Below are surface energy and mean nearest-neighbour distance for 19 films that contain gallium. The values come from PET-OMat-S calculations run in UPET.

| crystal | crystal structure | film | surface energy (J/m²) | mean nearest-neighbour distance (Å) |
|---|---|---|---|---|
| GaN(11-20) | R-3m | 4.7 Å | 1.245 | 1.684 |
| AlGaInN3(100) | P2_1 | 9.8 Å | 1.768 | 1.922 |
| Sc4GaN5(110) | C2/m | 8.9 Å | 2.341 | 2.059 |
| GaInSbN(11-20) | R3m | 5.8 Å | 0.377 | 2.159 |
| Sr3GaN3(0001) | P6_3/m | 8.1 Å | 0.471 | 2.215 |
| GaAlP2(100) | P-4m2 | 13.6 Å | 0.821 | 2.364 |
| Ga2NiSe4(101) | I-42m | 14.8 Å | 0.402 | 2.377 |
| Ga3As2P(100) | Imm2 | 5.9 Å | 0.637 | 2.409 |
| Ga3In2P5(11-20) | R3m | 5.9 Å | 0.655 | 2.418 |
| GaInAsP(010) | Pm | 14.2 Å | 0.523 | 2.451 |
| Ga4InAs5(100) | Imm2 | 4.1 Å | 0.415 | 2.454 |
| GaInAs2(100) | Pmn2_1 | 4.2 Å | 0.391 | 2.490 |
| GaInSbAs(11-20) | P3m1 | 4.4 Å | 0.248 | 2.541 |
| GaInP2(11-20) | R-3m | 5.7 Å | 0.586 | 2.542 |
| LiGa2Ir(110) | Heusler | 8.5 Å | 0.875 | 2.579 |
| Li2GaAu(110) | F-43m | 4.4 Å | 0.655 | 2.634 |
| GaIn5Pt3(100) | I-4m2 | 4.5 Å | 0.703 | 2.680 |
| GaSb(110) | zinc blende | 8.8 Å | 0.446 | 2.681 |
| TiGaSb(100) | Fdd2 | 7.9 Å | 1.087 | 2.702 |

Here the surface energy varies without a clear connection to the mean nearest-neighbour distance. The mean nearest-neighbour distance ranges from 1.684 Å for GaN(11-20) to 2.702 Å for TiGaSb(100).